For 11 crystals of four elements, the minimum optical phonon frequency, bulk modulus and mean nearest-neighbour distance were calculated with PET-OMAD-S, using UPET 0.3.1, and the results are collected in the following table.

```
crystal       structure  min. optical phonon at Γ (cm⁻¹)  bulk modulus (GPa)  mean nearest-neighbour distance (Å)
Cs2Ag2Br3Cl3       Fmm2                            22.73               19.39                                2.708
Ca6SbPCl6        P4/mmm                            53.07               38.59                                2.823
Ba2Hf2SiCl5        Immm                           -57.72               38.95                                2.691
Cd8Te3Se4S         P3m1                            15.06               46.66                                2.657
AlIn5Sb4P2         P3m1                            23.52               47.66                                2.648
ZnCd2TeS2          P3m1                            33.08               53.32                                2.510
Y6AlPbC2         P4/mmm                            73.72               78.77                                2.617
PdPtPbSb           P3m1                            79.88              110.05                                2.741
AlWCN              P3m1                           109.67              217.08                                1.952
Zr2HfMoC4            Cm                           126.31              242.23                                2.248
Zr2MoC2N           P3m1                           127.54              255.93                                2.234
```

The table shows a broad inverse tendency: where the mean nearest-neighbour distance is larger, the bulk modulus is usually lower. PdPtPbSb departs from this tendency. Its mean nearest-neighbour distance is larger than that of Cd8Te3Se4S (2.741 Å against 2.657 Å), yet its bulk modulus is higher (110.05 GPa against 46.66 GPa). Ca6SbPCl6 stands at the upper end of the range, with a mean nearest-neighbour distance of 2.823 Å, and AlWCN at the lower end, with 1.952 Å. In the phonon frequencies tabulated here, a negative entry denotes an imaginary frequency, which indicates that the structure is not stable in this form.